Density of states near the Fermi level and change in volume per atom for a set of point defects in crystals that contain aluminium

The following table contains calculated values of the density of states near the Fermi level and change in volume per atom for 12 point defects in crystals that contain aluminium. The calculations were carried out in VASP with PBE.

```
crystal,crystal structure,defect,DOS within 0.4 eV of the Fermi level (states/eV per atom),change in volume (%)
Al2Ni3Ag3,Pmm2,12.5% Cd,0.61,1.444
Al3Ni,Pnma,4.17% Ga,0.29,0.222
AlGaNi2,P4/mmm,12.5% Si,0.42,-0.673
Al3Ir,P6_3/mmc,4.17% Zn,0.20,0.013
Al2CuAg,R3m,11.1% Au,0.32,1.003
Hf2Al3Cu,R-3m,"Zn-doped, cell of 24 atoms",0.72,-0.288
Al2Ga2AsN3,P3m1,"Cd-doped, cell of 32 atoms",0.08,1.218
Al6Re,Cmcm,"Zn-doped, cell of 28 atoms",0.26,-0.078
Al2NiRu,P4mm,8.33% Sn,0.43,2.332
AlInSbN,R3m,"Ge-doped, cell of 28 atoms",0.24,-2.261
Mn2Al5,P4/mbm,12.5% Zn,0.49,1.027
ZrAlB4,Pmmm,"12.5% Cd, +1% biaxial strain in the (001) plane",0.17,0.423
```

The values of the change in volume per atom and of the density of states near the Fermi level show no evident relation to each other in this table. Zn-doped Hf2Al3Cu is found to have the highest density of states near the Fermi level in the table (0.72 states/eV per atom), while Cd-doped Al2Ga2AsN3 has the lowest (0.08 states/eV per atom).